# Computed formation energy, maximum atomic spin moment and density of states near the Fermi level for a set of crystals of three elements

For 16 crystals of three elements, we report the formation energy, maximum atomic spin moment and density of states near the Fermi level as obtained from calculations with r2SCAN, run in the unnamed plane-wave code.

```
crystal,formation energy (eV/atom),max. spin moment of an atom (μB),DOS within 0.2 eV of the Fermi level (states/eV per atom)
CuSiO3 (Imm2),-1.875,0.6,0.244
FeNiH4 (Cmmm),0.129,2.4,0.271
V2Zn5Al (C222),-0.019,2.2,0.352
NbVO4 (Cmmm),-2.776,1.5,0.355
GaFeCo2 (Heusler),-0.268,2.9,0.402
CdNiO2 (P3m1),-0.905,1.6,0.425
Sc2InCo (P4/mmm),-0.493,1.5,0.427
Cr2AlN (P6_3/mmc),-0.392,2.1,0.429
BaNi3O4 (Cmmm),-1.450,1.2,0.443
Nb4VN5 (I4/mmm),-1.153,1.5,0.465
Mn4Co3Ni (P4/mmm),-0.202,3.5,0.625
Al2CoNi5 (I4/mmm),-0.366,1.7,0.642
Fe2PdPt5 (I4/mmm),-0.278,3.6,0.698
CoNi3Pd4 (R3m),0.047,2.2,0.832
Th2CoAu3 (P-6m2),-0.506,1.8,0.844
Pr3GaC (Pm-3m),-0.441,2.0,3.025
```

The maximum atomic spin moment is largest for Fe2PdPt5, with 3.6 μB, and smallest for CuSiO3, with 0.6 μB. A higher formation energy mostly goes together with a larger maximum atomic spin moment in this set, with some exceptions. An example that runs the other way is CoNi3Pd4, whose formation energy of 0.047 eV/atom is higher than the −0.278 eV/atom of Fe2PdPt5, while its maximum atomic spin moment, 2.2 μB, is smaller than the 3.6 μB found for Fe2PdPt5. The crystals FeNiH4 and Mn4Co3Ni likewise depart from the tendency. Although FeNiH4 has the higher formation energy of the two, 0.129 eV/atom against −0.202 eV/atom for Mn4Co3Ni, it shows the smaller maximum atomic spin moment, 2.4 μB against 3.5 μB. For the 3 crystals that contain iron, the mean maximum atomic spin moment comes to 3.0 μB, against 1.8 μB for the other entries.